The table below has 16 point defects in crystals that contain silicon in it. The columns are density of states near the Fermi level, outward shift of the neighbours and maximum shift of a host atom. None of it is measured. It all comes from PBE runs in GPAW.

```
crystal     crystal structure                                                               defect  DOS within 0.4 eV of the Fermi level (states/eV per atom)  mean outward shift of neighbours (Å)  max. shift of a host atom (Å)
WSiC2                    P3m1                     C-on-Si antisite (site 1 of 2), cell of 32 atoms                                                        0.3                                −0.217                          0.350
MoSiC2                 P6_3mc                                   C-on-Si antisite, cell of 32 atoms                                                        0.5                                −0.233                          0.302
WSiGe                    I4mm  Ge vacancy, −1% biaxial strain in the (001) plane, cell of 26 atoms                                                        0.3                                −0.037                          0.224
SiGe2Sn                  P3m1                           Ge vacancy (site 2 of 4), cell of 31 atoms                                                        0.2                                −0.252                          0.300
SiGe                     P3m1                          Ge vacancy (next to 4 Ge), cell of 53 atoms                                                        0.1                                −0.252                          0.335
Si7C                    P-43m                     C-on-Si antisite (next to 1 C), cell of 32 atoms                                                        0.1                                −0.322                          0.322
SiGe4Sn3                P-43m                                  Si-on-Sn antisite, cell of 32 atoms                                                        0.1                                −0.182                          0.182
Si4Ge3C                 P-43m                                  Si-on-Ge antisite, cell of 32 atoms                                                        0.1                                −0.043                          0.043
La2FeRuSi2              P-4m2                                  Fe-on-La antisite, cell of 24 atoms                                                        0.8                                −0.023                          0.140
TiSi                     Pnma                                         Si vacancy, cell of 31 atoms                                                        0.6                                −0.022                          0.131
ZrCuSiAs               P4/nmm                                         As vacancy, cell of 31 atoms                                                        0.2                                −0.052                          0.140
Na2Al2SiGe               P4mm                                         Al vacancy, cell of 23 atoms                                                        0.2                                −0.027                          0.080
SiGe7                      Cm                           Ge vacancy (site 5 of 7), cell of 31 atoms                                                        0.1                                −0.142                          0.390
W4Si7Ge                  Amm2                           Si vacancy (site 3 of 5), cell of 23 atoms                                                        0.3                                −0.034                          0.153
Si6Ge5C                  P3m1                           Si vacancy (site 3 of 6), cell of 35 atoms                                                        0.2                                −0.324                          0.351
W2MoSi5Ge                  Cm           Si-on-W antisite (next to 1 Ge and 9 Si), cell of 27 atoms                                                        0.3                                 0.035                          0.202
```

- Put the outward shift of the neighbours next to the maximum shift of a host atom. Mostly, when one goes up, the other goes down.
- But look at the Si-on-W antisite in W2MoSi5Ge and the Si-on-Ge antisite in Si4Ge3C. The Si-on-W antisite in W2MoSi5Ge has the larger outward shift of the neighbours, 0.035 Å against −0.043 Å. Yet its maximum shift of a host atom is larger: 0.202 Å against 0.043 Å.
- The maximum shift of a host atom runs from 0.043 Å for the Si-on-Ge antisite in Si4Ge3C up to 0.390 Å for the Ge vacancy in SiGe7.